**Calculated density, bulk modulus and transverse speed of sound of crystals that contain zirconium**

The following table gives the calculated density, bulk modulus and transverse speed of sound for each of 9 crystals that contain zirconium. All values were obtained with PET-OMAD-S+D3(BJ) in UPET.

| crystal | structure | density (g/cm³) | bulk modulus (GPa) | transverse speed of sound (km/s) |
|---|---|---|---|---|
| ZrHfPb2S6 | Pmc2_1 | 6.8 | 40.63 | 2.1 |
| Zr3HfPb4S12 | Pm | 6.5 | 40.67 | 2.1 |
| ZrRhAs | half-Heusler | 8.4 | 181.21 | 2.8 |
| ZrHf3Si4Se4 | I4mm | 8.6 | 128.46 | 3.2 |
| ZrHfSi2Se2 | Imma | 7.8 | 126.45 | 3.3 |
| Zr3HfSi4Se4 | I4mm | 7.1 | 124.21 | 3.4 |
| ZrSiC2 | R3m | 4.6 | 166.55 | 3.4 |
| ZrO2 | P4_2/nmc | 6.3 | 191.98 | 3.8 |
| ZrSi7C8 | Pm | 3.7 | 203.13 | 5.7 |

Averaged over the 5 crystals that contain hafnium, the transverse speed of sound is 2.8 km/s. For the remaining crystals the mean is 3.9 km/s. On the whole, crystals with a higher transverse speed of sound also have a higher bulk modulus. One exception is Zr3HfSi4Se4. Its transverse speed of sound of 3.4 km/s exceeds the 2.8 km/s of ZrRhAs, while its bulk modulus, at 124.21 GPa, is lower than that of ZrRhAs, at 181.21 GPa.